For 10 crystals that contain antimony, density and mean nearest-neighbour distance were calculated with PBEsol using GPAW. The results are given below. Mean atomic masses are derived from the formulas, not from the calculations.

```
crystal              density (g/cm³)  mean nearest-neighbour distance (Å)  mean atomic mass (u)
Ta2Ge2BiSb (P4mm)               12.0                                 2.76                 139.7
In2SbAs (P-6m2)                  7.0                                 2.90                 106.6
Cu3SbTe4 (I-42m)                 6.3                                 2.57                 102.8
CsVSb (P4/nmm)                   4.7                                 2.99                 101.9
AlGaIn4Sb4As2 (Cm)               5.5                                 2.61                  99.4
In8SbAs6P (Pmm2)                 5.6                                 2.62                  95.1
Al2BSb2As (P3m1)                 4.5                                 2.42                  63.9
NaBeSb (P6_3/mmc)                3.8                                 2.69                  51.3
Li4Fe4SbAsP2 (I4mm)              4.9                                 2.40                  42.5
CoSbO4 (Imma)                    5.6                                 1.93                  40.8
```

The mean nearest-neighbour distance ranges from 1.93 Å for CoSbO4 to 2.99 Å for CsVSb. Crystals with a larger mean nearest-neighbour distance tend to have a higher mean atomic mass as well. The tendency does not hold for NaBeSb compared with Cu3SbTe4. With mean nearest-neighbour distance values of 2.69 Å and 2.57 Å, their mean atomic masses are 51.3 u and 102.8 u, so the mean atomic mass of NaBeSb is lower.